Calculations with PBEsol in VASP give the outward shift of the neighbours, density of states near the Fermi level and maximum shift of a host atom of 8 point defects in crystals that contain carbon, collected in the table.

```
crystal      crystal structure                                                                                     defect  mean outward shift of neighbours (Å)  DOS within 0.4 eV of the Fermi level (states/eV per atom)  max. shift of a host atom (Å)
HfTi2CN2                  I4mm                                                               Hf vacancy, cell of 29 atoms                                  0.09                                                        0.3                          0.129
TiBeTeC                    R3m                                                               Be vacancy, cell of 27 atoms                                  0.35                                                        0.5                          2.129
HfTiCN                     R3m                                                 C vacancy (next to 6 Ti), cell of 31 atoms                                  0.10                                                        0.3                          0.119
Si3Ge2Sn2C3                R3m                                                 Si vacancy (site 3 of 3), cell of 29 atoms                                 -0.43                                                        0.2                          0.439
Ta3Nb2CN4                 P3m1                                                                C vacancy, cell of 39 atoms                                  0.03                                                        0.3                          0.032
Si3C                     P-4m2  C-on-Si antisite (next to 2 C), +1.2% biaxial strain in the (001) plane, cell of 32 atoms                                 -0.32                                                        0.1                          0.317
HfTi3C2N2                 Pmm2                                                               Hf vacancy, cell of 31 atoms                                  0.05                                                        0.2                          0.089
Zr2Nb3CN4                   Cm                                                  N vacancy (site 3 of 4), cell of 29 atoms                                  0.05                                                        0.4                          0.112
```

Among these crystals, the outward shift of the neighbours of the Be vacancy in TiBeTeC is largest, at 0.35 Å. That of the Si vacancy in Si3Ge2Sn2C3 is smallest, at -0.43 Å. A higher density of states near the Fermi level mostly goes with a larger outward shift of the neighbours. Compared with the C vacancy in HfTiCN, the N vacancy in Zr2Nb3CN4 has a higher density of states near the Fermi level, 0.4 states/eV per atom against 0.3 states/eV per atom, and nevertheless a smaller outward shift of the neighbours, 0.05 Å against 0.10 Å. Averaged over the 4 crystals that contain titanium, the outward shift of the neighbours is 0.15 Å. The remaining crystals average -0.17 Å.